# Density of states near the Fermi level, outward shift of the neighbours and maximum shift of a host atom of point defects in crystals that contain zirconium

For 14 point defects in crystals that contain zirconium, the table gives the density of states near the Fermi level, outward shift of the neighbours and maximum shift of a host atom as calculated with PBEsol in Quantum ESPRESSO 7.5.

| crystal | crystal structure | defect | DOS within 0.4 eV of the Fermi level (states/eV per atom) | mean outward shift of neighbours (Å) | max. shift of a host atom (Å) |
|---|---|---|---|---|---|
| ZrNbW2N4 | Pmm2 | N vacancy (next to 2 Nb, 3 W and 1 Zr), cell of 31 atoms | 0.3 | −0.042 | 0.080 |
| ZrTi2N3 | P-3m1 | Ti vacancy, cell of 23 atoms | 0.3 | 0.085 | 0.096 |
| ZrTi2 | P6/mmm | Ti-on-Zr antisite, cell of 36 atoms | 1.2 | −0.038 | 0.042 |
| Zr3CN | R3c | C vacancy, cell of 29 atoms | 0.6 | 0.047 | 0.083 |
| Zr2HfN3 | I4/mmm | N vacancy (next to 4 Hf and 2 Zr), cell of 29 atoms | 0.3 | 0.050 | 0.063 |
| ZrTiC2 | R-3m | Ti vacancy, cell of 27 atoms | 0.3 | 0.108 | 0.115 |
| ZrN | NiAs type | Zr vacancy, cell of 35 atoms | 0.3 | 0.104 | 0.107 |
| Zr2TiN3 | P-3m1 | N vacancy (next to 6 Zr), cell of 23 atoms | 0.4 | 0.037 | 0.037 |
| BaSrZrNbO6 | F-43m | Zr-on-Sr antisite, cell of 40 atoms | 0.3 | −0.060 | 0.060 |
| ZrTiCN | R3m | Ti vacancy, cell of 27 atoms | 0.2 | 0.122 | 0.140 |
| Zr3N2 | R-3c | N vacancy, cell of 29 atoms | 0.6 | 0.052 | 0.058 |
| ZrTiSi4 | Amm2 | Zr-on-Ti antisite, cell of 30 atoms | 0.3 | 0.054 | 0.067 |
| Zr2Hf3N5 | C2/m | Hf-on-Zr antisite, cell of 30 atoms | 0.3 | −0.038 | 0.042 |
| Zr3Cu4Si2 | P-62m | Si vacancy, cell of 26 atoms | 0.5 | 0.062 | 0.063 |

The largest outward shift of the neighbours belongs to the Ti vacancy in ZrTiCN, with 0.122 Å. At the other end, the outward shift of the neighbours of the Zr-on-Sr antisite in BaSrZrNbO6 is smallest, with −0.060 Å. The outward shift of the neighbours mostly increases along with the maximum shift of a host atom: a larger maximum shift of a host atom usually comes with a larger outward shift of the neighbours. Compared with the N vacancy in Zr3N2, the N vacancy in ZrNbW2N4 has a larger maximum shift of a host atom (0.080 Å against 0.058 Å) but a smaller outward shift of the neighbours (−0.042 Å against 0.052 Å), contrary to the trend. The mean outward shift of the neighbours is 0.092 Å among the 3 crystals that contain carbon and 0.024 Å among the others.